## Crystals that contain magnesium and their bulk modulus, volume per atom and longitudinal speed of sound

The bulk modulus, volume per atom and longitudinal speed of sound were calculated for 12 crystals that contain magnesium. The method is MACE-MPA-0. The program is MACE 0.3.16.

```
crystal             bulk modulus (GPa)  volume per atom (Å³)  longitudinal speed of sound (km/s)
Mg6MnO8 (Fm-3m)                    135                 10.26                                8.51
MgNiO2 (P-3m1)                     169                  9.68                                7.92
MgTi4MnO8 (F-43m)                  157                 11.38                                6.96
LiMgP (Pnma)                        57                 16.09                                6.89
Mg2HfSnO6 (R3)                     149                 11.76                                6.32
MgNb2S4 (Pnnm)                      89                 18.04                                6.07
MgAl7 (P-6m2)                       71                 17.18                                6.00
Mg2Sc6N (Fm-3m)                     64                 21.48                                5.88
Mg3Se2S (I-4m2)                     51                 25.85                                5.17
MgCr4CdSe8 (F-43m)                  65                 22.74                                4.27
Na4Mg4Sb3P (Cm)                     26                 31.02                                4.00
MgZn2CdTe4 (P3m1)                   40                 32.76                                3.51
```

The longitudinal speed of sound is highest for Mg6MnO8 (8.51 km/s) and lowest for MgZn2CdTe4 (3.51 km/s). Crystals with a higher longitudinal speed of sound mostly have a smaller volume per atom. Compare Mg6MnO8 and MgNiO2. Mg6MnO8 has a higher longitudinal speed of sound, 8.51 km/s against 7.92 km/s. Yet its volume per atom is larger, 10.26 Å³ against 9.68 Å³. Mean longitudinal speed of sound of the 4 crystals that contain oxygen: 7.43 km/s. Mean longitudinal speed of sound of the others: 5.22 km/s.